Below are 9 films that contain cobalt. For each, density of states near the Fermi level and net spin moment per atom were computed with PBEsol in VASP 6.6.1.

```
crystal	crystal structure	film	DOS within 0.2 eV of the Fermi level (states/eV per atom)	net moment per atom (μB)
Al3CoNi(010)	Imm2	3.6 Å	0.74	0.238
CoCu4(100)	C2/m	7.3 Å	0.88	0.302
CoCuRu(001)	–	11 Å, Ru at the surface	1.04	0.034
Co3CuPd2(11-20)	–	8 Å, Cu at the surface	1.07	0.979
AlCo2Ir(010)	Immm	4.1 Å	1.09	0.790
Co4NiPd2(100)	–	10 Å, Ni at the surface	1.17	1.202
Co2Pd(100)	Immm	3.9 Å	1.19	1.406
Co3Mo(0001)	P6_3/mmc	4.0 Å	1.28	0.486
Fe3Co5Ni5Ru2(010)	–	9 Å, Ru at the surface	1.39	1.309
```

Where the net spin moment per atom is larger, the density of states near the Fermi level is mostly higher too. One exception is Co3CuPd2(11-20). Its net spin moment per atom is larger than that of Co3Mo(0001), 0.979 μB against 0.486 μB. Yet its density of states near the Fermi level is lower, 1.07 states/eV per atom against 1.28 states/eV per atom.